We calculated the elastic constant C13, shear modulus and formation energy of 8 crystals that contain barium at the SevenNet-0 level with SevenNet 0.13.0. The values are listed in the table below. These results do not establish that every crystal considered can be produced, and a number of them remain purely hypothetical.

```json
[
  {"crystal": "BaPbI2F2 (R-3m)", "C13 (GPa)": 13.0, "shear modulus (GPa)": 7.10, "formation energy (eV/atom)": -1.969},
  {"crystal": "Ba2IN (R-3m)", "C13 (GPa)": 26.7, "shear modulus (GPa)": 14.41, "formation energy (eV/atom)": -1.154},
  {"crystal": "BaTiO2 (R3m)", "C13 (GPa)": 55.0, "shear modulus (GPa)": 15.65, "formation energy (eV/atom)": -2.288},
  {"crystal": "BaHfO2 (R3m)", "C13 (GPa)": 38.5, "shear modulus (GPa)": 21.13, "formation energy (eV/atom)": -2.439},
  {"crystal": "BaHfFe2Si2 (P4mm)", "C13 (GPa)": 37.4, "shear modulus (GPa)": 32.94, "formation energy (eV/atom)": -0.398},
  {"crystal": "Ba2TaSnO6 (P4/mmm)", "C13 (GPa)": 35.7, "shear modulus (GPa)": 68.13, "formation energy (eV/atom)": -2.594},
  {"crystal": "Ba3TaSn2O9 (P4/mmm)", "C13 (GPa)": 54.7, "shear modulus (GPa)": 74.84, "formation energy (eV/atom)": -2.494},
  {"crystal": "Ba2ZrTiO6 (P4mm)", "C13 (GPa)": 80.7, "shear modulus (GPa)": 78.92, "formation energy (eV/atom)": -3.184}
]
```

On the whole, the shear modulus tends to be higher where the elastic constant C13 is higher. The trend does not hold for BaTiO2 and Ba2TaSnO6. The elastic constant C13 is higher for BaTiO2 (55.0 GPa) than for Ba2TaSnO6 (35.7 GPa), but the shear modulus of BaTiO2, 15.65 GPa, is lower than the 68.13 GPa of Ba2TaSnO6.